Computed density and density of states near the Fermi level of crystals that contain hafnium

This page collects 10 crystals that contain hafnium together with their density and density of states near the Fermi level, which we calculated with PBEsol using Quantum ESPRESSO 7.5. While the other values are calculated, the mean atomic mass is read off from the composition given by the formula.

```
crystal     structure  density (g/cm³)  DOS within 0.2 eV of the Fermi level (states/eV per atom)  mean atomic mass (u)
ZrHfAlCu        F-43m              8.5                                                      1.609                 90.06
HfTi2MoSi4       Pmm2              6.7                                                      0.640                 60.31
Hf2GeO3         P-6m2             10.1                                                      0.596                 79.60
Hf3TiN2          Amm2             11.8                                                      0.438                101.89
HfTa2NbN4        Pmm2             13.2                                                      0.402                 86.17
HfInAu2       Heusler             15.3                                                      0.311                171.81
Hf2Nb3C5         R-3m             10.1                                                      0.303                 69.58
Hf4CN3           R-3m             13.7                                                      0.267                 96.00
HfBe5          P6/mmm              6.2                                                      0.228                 37.26
ZrHf2C2N        P-3m1             11.1                                                      0.165                 81.04
```

On the whole, the mean atomic mass follows the density: where the density is higher, the mean atomic mass tends to be higher too. One exception to this is ZrHf2C2N, which has a higher density than ZrHfAlCu (11.1 g/cm³ against 8.5 g/cm³), yet its mean atomic mass of 81.04 u is lower than the 90.06 u of ZrHfAlCu. The atoms of ZrHfAlCu weigh more on average than those of ZrHf2C2N, yet ZrHfAlCu is less dense. This is because each atom occupies 17.58 Å³, against 12.15 Å³ in ZrHf2C2N, and density is mean atomic mass over volume per atom. Taken as a group, the 4 crystals that contain nitrogen have a mean density of 12.4 g/cm³, the others one of 9.5 g/cm³. These results say nothing about whether every crystal listed here can be synthesised, and some are known only from calculations.